The table below lists the maximum shift of a host atom and outward shift of the neighbours of 6 point defects in crystals that contain zirconium, calculated with MACE-MPA-0 in MACE.

| crystal | crystal structure | defect | max. shift of a host atom (Å) | mean outward shift of neighbours (Å) |
|---|---|---|---|---|
| Zr3Se2S4 | – | Se vacancy, sheet, cell of 26 atoms | 0.343 | 0.318 |
| BaZrO3 | Cmmm | Zr vacancy, +0.8% biaxial strain in the (110) plane, cell of 29 atoms | 0.226 | 0.101 |
| ZrTiN2 | R-3m | Ti-on-Zr antisite, cell of 28 atoms | 0.063 | −0.060 |
| Zr4AlInN2 | P-6m2 | In vacancy, −2% biaxial strain in the (0001) plane, cell of 31 atoms | 0.035 | −0.004 |
| ZrPI | – | Zr-on-I antisite, sheet, cell of 36 atoms | 1.046 | 0.332 |
| ZrHfTeS3 | – | Te-on-S antisite (site 2 of 3), sheet, cell of 36 atoms | 0.098 | 0.065 |

For most pairs of crystals in the table, the one with the larger maximum shift of a host atom also has the larger outward shift of the neighbours. The Ti-on-Zr antisite in ZrTiN2 and the In vacancy in Zr4AlInN2 go against this tendency. The Ti-on-Zr antisite in ZrTiN2 has the larger maximum shift of a host atom of the two (0.063 Å against 0.035 Å). Yet its outward shift of the neighbours is smaller: −0.060 Å against −0.004 Å.